## Films that contain silicon: density of states near the Fermi level and work function

This table holds 7 films that contain silicon. For each one it gives the density of states near the Fermi level and work function, as calculated with BLYP in VASP. Before these calculations, all structures had been relaxed with PBE.

| crystal | crystal structure | film | DOS within 0.2 eV of the Fermi level (states/eV per atom) | work function (eV) |
|---|---|---|---|---|
| WMoSi2Ge2(010) | Cmmm | 16.2 Å | 0.34 | 4.00 |
| W3SiGe5(010) | Fmm2 | 21.2 Å | 0.50 | 4.02 |
| ZrPtSi2(100) | Pmn2_1 | 6.1 Å | 0.51 | 3.94 |
| TiSi2(001) | Fddd | 10.7 Å | 0.64 | 3.36 |
| Ti2SiGe(110) | P2/m | 9.1 Å | 0.77 | 4.16 |
| TiWSi2(010) | P-6m2 | 8.9 Å | 0.81 | 3.57 |
| V2CoRuSi2(100) | Pmn2_1 | 7.4 Å | 0.85 | 4.34 |

For these crystals, the density of states near the Fermi level and the work function do not seem to be related. The work function ranges from 3.36 eV for TiSi2(001) to 4.34 eV for V2CoRuSi2(100).